# The elastic constant C44 and bulk modulus of crystals that contain titanium

Collected here are the elastic constant C44 and bulk modulus of 18 crystals that contain titanium, as obtained from PET-OMat-S calculations in UPET 0.3.1.

| crystal | structure | C44 (GPa) | bulk modulus (GPa) |
|---|---|---|---|
| TiMo3N4 | P-6m2 | 212.73 | 321.1 |
| TiTaNbC3 | I4mm | 148.54 | 281.3 |
| TiNb6N7 | R-3m | 151.76 | 274.0 |
| Ti4MoN5 | P-6m2 | 152.42 | 273.8 |
| HfTiVN3 | I4mm | 92.99 | 248.5 |
| Ti2CrN3 | P-3m1 | 147.12 | 237.4 |
| Ti2Ru2CN | I-4m2 | 54.34 | 200.1 |
| TiNi4Mo | F-43m | 102.26 | 196.8 |
| Ti2TaNbCo8 | P3m1 | 64.82 | 187.7 |
| TiNbAl2Co4 | P4/mmm | 109.95 | 179.1 |
| TiNiRuSi2 | I-4m2 | 53.92 | 175.0 |
| Ti3Co3Si2Ge | P-6 | 112.52 | 173.5 |
| TiNbAl2Ni4 | P4/mmm | 82.12 | 172.0 |
| TiCr3O6 | R3 | 99.49 | 165.5 |
| TiMoGe | P3m1 | 31.73 | 120.5 |
| Ti2AlNi2Sb | R3m | 75.05 | 117.5 |
| Ti6GaPb | P-6m2 | 41.60 | 112.1 |
| CaTiCuH6 | F-43m | 25.72 | 58.6 |

- The elastic constant C44 spans from 25.72 GPa for CaTiCuH6 up to 212.73 GPa for TiMo3N4.
- On the whole, a higher bulk modulus goes with a higher elastic constant C44 in this table.
- For Ti2Ru2CN and Ti3Co3Si2Ge the tendency does not hold. With 200.1 GPa, the bulk modulus of Ti2Ru2CN is higher than the 173.5 GPa of Ti3Co3Si2Ge, yet its elastic constant C44, 54.34 GPa, is lower than 112.52 GPa.
- The 6 crystals that contain nitrogen have a mean elastic constant C44 of 135.23 GPa, the others one of 78.98 GPa.